For 11 crystals that contain germanium we have calculated the densities of states near the Fermi level with PBEsol, using CP2K 2026.2, and the results are collected in the following table. The structures used here are not relaxed with the present method but had been relaxed earlier with r2SCAN. Unlike the other columns, the mean atomic mass is not calculated but follows from the formula alone.

```
crystal	structure	mean atomic mass (u)	DOS within 0.2 eV of the Fermi level (states/eV per atom)
HfRhGe	P-62m	118.0	0.656
Nb2GeC	P6_3/mmc	67.6	0.364
MoSiGe	Fdd2	65.6	0.267
HfNbGe4	F222	93.7	0.311
In2CdGeO6	P-6m2	51.1	0.083
WMoSi2Ge2	Amm2	80.2	0.138
TaGe2	P6_222	108.7	0.383
Hf3Ge2	P4/mbm	136.1	0.693
VWSi2Ge2	P4/mmm	72.7	0.341
Zr2GeO6	I4/mmm	39.0	0.052
TiNbSiGe	Cmm2	60.4	0.515
```

On the whole, the density of states near the Fermi level is higher where the mean atomic mass is higher. This is a tendency, not a strict law. HfNbGe4 is an exception: its mean atomic mass is higher than that of TiNbSiGe (93.7 u against 60.4 u), yet its density of states near the Fermi level is lower, 0.311 states/eV per atom against 0.515 states/eV per atom. Taking the 3 crystals that contain hafnium on their own, we find a mean density of states near the Fermi level of 0.553 states/eV per atom. For the remaining crystals the mean is 0.268 states/eV per atom. The highest density of states near the Fermi level in the table belongs to Hf3Ge2 (0.693 states/eV per atom), the lowest to Zr2GeO6 (0.052 states/eV per atom).